## Effective hole mass and minimum direct gap across crystals that contain germanium

For 8 crystals that contain germanium I calculated the effective hole mass and minimum direct gap with PBE+D3(BJ), using GPAW, and collected the results below. The crystal structures were relaxed with PBEsol beforehand. Mean atomic mass comes from the formula alone, not from the calculations.

```
crystal,structure,hole mass (mₑ),mean atomic mass (u),minimum direct gap (eV)
Mg2GeH2O5,Imm2,5.944,20.3,4.0
Mg2SiGeN4,P2_1,1.564,25.7,3.6
CdGeH2O4,Pm,1.498,31.4,1.5
Al2GeSnO6,R3,1.611,34.1,1.9
SiGe5N8,F-43m,0.696,35.9,2.0
SiGe5N8,R-3m,0.762,35.9,2.2
Cd2SiGeN4,P2_1,1.132,47.7,1.8
GeSnSe4,I-4,0.368,84.5,1.2
```

As a rule, though with exceptions, the mean atomic mass is lower where the effective hole mass is larger. Compare Cd2SiGeN4 and SiGe5N8 (F-43m): Cd2SiGeN4 has an effective hole mass of 1.132 mₑ and SiGe5N8 (F-43m) one of 0.696 mₑ, so Cd2SiGeN4 has the larger effective hole mass. Its mean atomic mass is higher, though: 47.7 u for Cd2SiGeN4, 35.9 u for SiGe5N8 (F-43m). Of all the crystals here, GeSnSe4 has the smallest effective hole mass, 0.368 mₑ, and Mg2GeH2O5 the largest, 5.944 mₑ.